Using UPET 0.3.1 at the PET-MAD-S 1.6 level, we calculated the change in volume per atom and distance to the site's neighbours of 17 point defects in crystals that contain titanium. The table summarizes the results.

| crystal | crystal structure | defect | change in volume (%) | mean distance to neighbours (Å) |
|---|---|---|---|---|
| HfTiW2O8 | Cmm2 | 12.5% H | -1.96 | 1.93 |
| Ti6CN5 | C2/m | B-doped, cell of 24 atoms | 1.32 | 2.14 |
| Ti3C2F | P-4m2 | 25% N | -1.75 | 2.17 |
| Zr3TiN2 | Amm2 | Hf-doped, cell of 24 atoms | -0.35 | 2.24 |
| Ti3Ta5C4 | P3m1 | 16.7% Zr | 1.75 | 2.31 |
| HfTiCN | R3m | P-doped, cell of 28 atoms | 3.31 | 2.39 |
| Ti4Co7Ge6 | Im-3m | 7.14% Ru | 1.19 | 2.45 |
| TiRu | CsCl type | W-doped, cell of 32 atoms | 0.54 | 2.65 |
| TiPdSi2 | P4/mmm | 12.5% Ga | 0.34 | 2.74 |
| HfTiSiGe | Pm | 12.5% As | 0.15 | 2.74 |
| TiSi2 | Fddd | 25% Hf | 4.35 | 2.74 |
| TiW7 | Cmmm | 3.57% Ta | 0.33 | 2.76 |
| Ti2Al9W | P4/mmm | Ge-doped, cell of 24 atoms | 0.00 | 2.81 |
| TiPt8 | I4/mmm | 6.25% Au | 0.83 | 2.82 |
| TiTaAl4 | Amm2 | Nb-doped, cell of 36 atoms | 0.04 | 2.84 |
| Ti3AlC | Pm-3m | Cd-doped, cell of 35 atoms | 0.39 | 3.00 |
| Ti3GeC2 | P6_3/mmc | 25% Sn | 2.02 | 3.04 |

TiSi2 with 25% Hf has the largest change in volume per atom in the table at 4.35 %, while HfTiW2O8 with 12.5% H has the smallest at -1.96 %. Knowing the distance to the site's neighbours of a crystal in this table says little about its change in volume per atom. TiSi2 with 25% Hf and TiW7 with 3.57% Ta have nearly the same distance to the site's neighbours (2.74 Å and 2.76 Å) but clearly different changes in volume per atom (4.35 % and 0.33 %).